**Table of degree of spin polarisation near the Fermi level, net spin moment per atom and density of states near the Fermi level for crystals of three elements**

Table below has 19 crystals of three elements. Columns: degree of spin polarisation near the Fermi level, net spin moment per atom and density of states near the Fermi level. All values calculated with LDA in FLEUR. Crystal structures: relaxed with r2SCAN first. The values here were calculated on those.

| crystal | structure | degree of spin polarisation (%) | net moment per atom (μB) | DOS within 0.2 eV of the Fermi level (states/eV per atom) |
|---|---|---|---|---|
| MnFeAs | P-62m | 66.32 | 1.423 | 0.8 |
| NbCo2Pt | Heusler | 50.68 | 0.163 | 1.5 |
| NbAlCo2 | Heusler | 1.41 | 0.398 | 0.8 |
| MgCoO2 | R-3m | 100.00 | 0.750 | 0.8 |
| CoNiSe2 | R-3m | 53.05 | 0.133 | 1.0 |
| Cr2SbTe | P-6m2 | 33.99 | 1.627 | 0.6 |
| Fe2NiPt5 | I4/mmm | 53.97 | 1.080 | 1.2 |
| TaVN2 | P4/mmm | 10.54 | 0.095 | 0.8 |
| NbCo2Ir | Heusler | 68.56 | 0.456 | 2.1 |
| TiAlFe2 | Heusler | 60.94 | 0.219 | 1.0 |
| VAlO3 | cubic perovskite | 100.00 | 0.400 | 0.6 |
| MgVN2 | P6_3/mmc | 11.23 | 0.093 | 0.6 |
| MnFeBi | P-62m | 38.37 | 1.850 | 1.0 |
| MnNi4Ge3 | Im-3m | 18.28 | 0.444 | 0.7 |
| FeNiPt2 | P4/mmm | 55.55 | 1.133 | 1.0 |
| AlFeCo2 | Heusler | 19.69 | 1.211 | 0.4 |
| Fe2NiPt | Pmmm | 39.26 | 1.577 | 0.7 |
| Ti2CrN3 | P-3m1 | 28.00 | 0.349 | 0.6 |
| ThFe2H2 | P6/mmm | 36.90 | 0.461 | 1.0 |

For net spin moment per atom, MnFeBi is at the top with 1.850 μB and MgVN2 at the bottom with 0.093 μB. Checked degree of spin polarisation near the Fermi level against net spin moment per atom. No clear relation in this set.